**Calculated lattice parameter b and net spin moment per atom of crystals of space group P2/m**

Using VASP, we computed the lattice parameter b and net spin moment per atom of 15 crystals of space group P2/m at the rev-vdW-DF2 level. The results are listed in the table.

| crystal | b (Å) | net moment per atom (μB) |
|---|---|---|
| CrPtTe4 | 3.9917 | 0.453 |
| VPtTe4 | 3.8676 | 0.261 |
| PtReTe4 | 3.8512 | 0.102 |
| CrPt3Se8 | 3.7405 | 0.220 |
| VCrTe4 | 3.7206 | 0.602 |
| CrPtSe4 | 3.6942 | 0.424 |
| Zr2HfVSe8 | 3.6730 | 0.096 |
| NbFeTe4 | 3.6559 | 0.104 |
| ReSnSe4 | 3.6232 | 0.134 |
| HfCrTe2S2 | 3.6030 | 0.415 |
| ZrVSe4 | 3.5737 | 0.184 |
| VSnSe4 | 3.5694 | 0.105 |
| CrPtS4 | 3.4983 | 0.399 |
| VPtS4 | 3.4209 | 0.175 |
| TiCrS4 | 3.3534 | 0.354 |

- Of all entries, the net spin moment per atom is largest for VCrTe4, at 0.602 μB, and smallest for Zr2HfVSe8, at 0.096 μB.
- The lattice parameter b and the net spin moment per atom vary largely independently of one another in the present data.
- The net spin moment per atom grows steadily along CrPtS4 0.399 μB, CrPtSe4 0.424 μB, CrPtTe4 0.453 μB, a series in which one element descends through its group while the rest of the composition is unchanged.
- A comparison of ReSnSe4 and HfCrTe2S2 reveals a clear difference in net spin moment per atom (0.134 μB and 0.415 μB) despite nearly equal values of the lattice parameter b (3.6232 Å and 3.6030 Å).
- The 7 crystals that contain chromium have a mean net spin moment per atom of 0.410 μB, compared with 0.145 μB for the remaining crystals.